We calculated the mean nearest-neighbour distance, density of states near the Fermi level and density of 14 crystals of three elements at the PBEsol level with VASP. The values are listed in the table below. The mean atomic mass requires no calculation, being determined by the composition of each crystal.

```
crystal                   mean nearest-neighbour distance (Å)  DOS within 0.2 eV of the Fermi level (states/eV per atom)  density (g/cm³)  mean atomic mass (u)
Li4CuF5 (I4/mmm)                                        1.984                                                        0.1             3.38                  18.6
LiTiO2 (I4_1/amd)                                       2.015                                                        0.3             4.24                  21.7
MgVO3 (cubic perovskite)                                2.011                                                        0.3             4.00                  24.6
Sc2CuAg (P4mm)                                          2.778                                                        1.3             5.92                  65.3
Sn2NCl (P-4m2)                                          2.365                                                        0.3             5.66                  71.7
EuZnSi (Immm)                                           2.645                                                        1.7             6.62                  81.8
In3SbN2 (Imm2)                                          2.285                                                        0.2             6.78                  82.4
Ta2NbN3 (P-6)                                           2.074                                                        0.1            12.22                  82.8
Cd3PbS4 (Cmmm)                                          2.714                                                        0.1             6.61                  84.1
Zr2ZnPd (Heusler)                                       2.866                                                        1.4             8.12                  88.6
LaPd3B (Pm-3m)                                          2.354                                                        0.9             9.48                  93.8
Co3IrMo4 (Pmm2)                                         2.598                                                        0.9            11.95                  94.1
InCu2Au (P3m1)                                          2.601                                                        0.3            11.58                 109.7
CoAgIr (Imm2)                                           2.551                                                        0.9            14.19                 119.7
```

In most cases, a crystal whose mean atomic mass is higher also has a density that is higher. LaPd3B and Ta2NbN3 provide a counterexample. The mean atomic mass of LaPd3B is higher (93.8 u against 82.8 u), but the density of LaPd3B is lower (9.48 g/cm³ against 12.22 g/cm³).

The lower density of LaPd3B relative to Ta2NbN3, despite its heavier atoms, follows from its larger volume per atom, 16.43 Å³ compared with 11.25 Å³. Since density is mean atomic mass over volume per atom, the extra volume more than offsets the additional mass. A similar mean atomic mass does not imply a similar density: Ta2NbN3 and Cd3PbS4 have a mean atomic mass of 82.8 u and 84.1 u respectively, whereas their densities are 12.22 g/cm³ and 6.61 g/cm³.